Calculated values of change in volume per atom and substitution energy follow for 8 zirconium-doped crystals. Method: MACE-MPA-0. Program: MACE 0.3.16.

```
crystal  crystal structure                      defect  change in volume (%)  substitution energy (eV)
YScF6                Fm-3m  Zr-doped, cell of 32 atoms                -0.563                     2.396
Al2O3                 C2/m  Zr-doped, cell of 30 atoms                 3.279                     1.017
TaMo4                 I4/m  Zr-doped, cell of 25 atoms                 0.658                     0.456
Sc5Ge3            P6_3/mcm  Zr-doped, cell of 32 atoms                -0.256                     0.157
Nb3Ga                Pm-3n  Zr-doped, cell of 32 atoms                 0.915                    -0.091
Ta3NbN4               Pmm2  Zr-doped, cell of 32 atoms                 0.749                    -0.457
TiO2                  Pbca  Zr-doped, cell of 48 atoms                 1.536                    -0.661
GaIn3O6                 R3  Zr-doped, cell of 40 atoms                 0.416                    -4.504
```

There is no clear trend between the substitution energy and the change in volume per atom here. Zr-doped YScF6 has the highest substitution energy in the table, at 2.396 eV. Zr-doped GaIn3O6 has the lowest, at -4.504 eV. Each defect is neutral. Its energy counts atoms as exchanged with the pure elements.